### Films that contain gallium, calculated electron affinity, minimum direct gap and ionisation energy

The electron affinity, minimum direct gap and ionisation energy shown here for 9 films that contain gallium are calculated values. GPAW 26.7.0 was used, with PBEsol+D3(BJ) as the method. Prior to these calculations, the structures were relaxed with PBE.

| crystal | crystal structure | film | electron affinity (eV) | minimum direct gap (eV) | ionisation energy (eV) |
|---|---|---|---|---|---|
| Al2Ga3As3P2(100) | Imm2 | 6.0 Å | 5.0 | 0.6 | 5.36 |
| AlGa2As3(100) | Imm2 | 6.1 Å | 4.8 | 0.8 | 5.10 |
| Ga2O3(0001) | R-3c | 9.1 Å | 4.5 | 2.6 | 7.02 |
| GaN(110) | zinc blende | 11.3 Å | 4.4 | 1.5 | 5.85 |
| Ga3BiAs2(100) | I-4m2 | 8.5 Å | 4.0 | 0.3 | 4.24 |
| GaInSb2(11-20) | P3m1 | 9.1 Å | 3.9 | 1.0 | 4.82 |
| GaP(11-20) | wurtzite | 7.8 Å | 3.8 | 2.0 | 5.54 |
| GaAlN2(11-20) | P3m1 | 6.3 Å | 3.7 | 2.2 | 5.91 |
| Li2AlGaO4(010) | C2/m | 7.2 Å | 3.3 | 2.6 | 5.86 |

Crystals with a larger minimum direct gap tend to have a higher ionisation energy as well. GaInSb2(11-20) and Al2Ga3As3P2(100) go against this. Although the minimum direct gap of GaInSb2(11-20) (1.0 eV) is larger than that of Al2Ga3As3P2(100) (0.6 eV), a lower ionisation energy is obtained for GaInSb2(11-20): 4.82 eV against 5.36 eV. The highest ionisation energy in the table is found for Ga2O3(0001) (7.02 eV), the lowest for Ga3BiAs2(100) (4.24 eV). Averaged over the 3 crystals that contain arsenic, the ionisation energy is 4.90 eV. For the remaining crystals, the average is 5.83 eV.